The ionisation energy and minimum direct gap in this table came from HSE06@PBE calculations run in GPAW 26.7.0, one for each of the 10 films with (10-10) faces. The geometries came from an earlier relaxation with r2SCAN.

| crystal | crystal structure | film | ionisation energy (eV) | minimum direct gap (eV) |
|---|---|---|---|---|
| ZnS(10-10) | wurtzite | 6.6 Å | 6.8 | 3.55 |
| CdSe(10-10) | wurtzite | 14.9 Å | 6.2 | 1.77 |
| Cd2SeS(10-10) | P6_3mc | 11.0 Å | 6.2 | 1.65 |
| AlP(10-10) | wurtzite | 16.7 Å | 6.1 | 2.71 |
| MgZn2Cd3O6(10-10) | P31m | 5.1 Å | 7.1 | 2.79 |
| ZnSe(10-10) | wurtzite | 3.5 Å | 6.4 | 3.30 |
| BeS(10-10) | wurtzite | 17.7 Å | 7.0 | 5.15 |
| CsICl2(10-10) | R-3m | 3.6 Å | 7.4 | 4.04 |
| ZnPbSeS(10-10) | P6_3mc | 10.2 Å | 5.7 | 2.03 |
| Mg2SnS3(10-10) | P-3m1 | 13.1 Å | 4.6 | 1.66 |

Of all the crystals, BeS(10-10) had the largest minimum direct gap, 5.15 eV, and Cd2SeS(10-10) had the smallest minimum direct gap, 1.65 eV. On the whole, ionisation energy and minimum direct gap moved together here. Where the ionisation energy was higher, the minimum direct gap was mostly larger. One exception was Cd2SeS(10-10) against ZnPbSeS(10-10). Cd2SeS(10-10) had the higher ionisation energy (6.2 eV against 5.7 eV), yet its minimum direct gap was smaller, 1.65 eV against 2.03 eV. We saw the same thing again with MgZn2Cd3O6(10-10) and ZnS(10-10). Of the two, MgZn2Cd3O6(10-10) had the higher ionisation energy (7.1 eV versus 6.8 eV), and still it had the smaller minimum direct gap, 2.79 eV versus 3.55 eV. Among the 3 crystals that contain cadmium, the average minimum direct gap was 2.07 eV, against 3.21 eV among all the others. With almost equal ionisation energies (7.1 eV for MgZn2Cd3O6(10-10), 7.0 eV for BeS(10-10)), the two still differed clearly in minimum direct gap, 2.79 eV against 5.15 eV.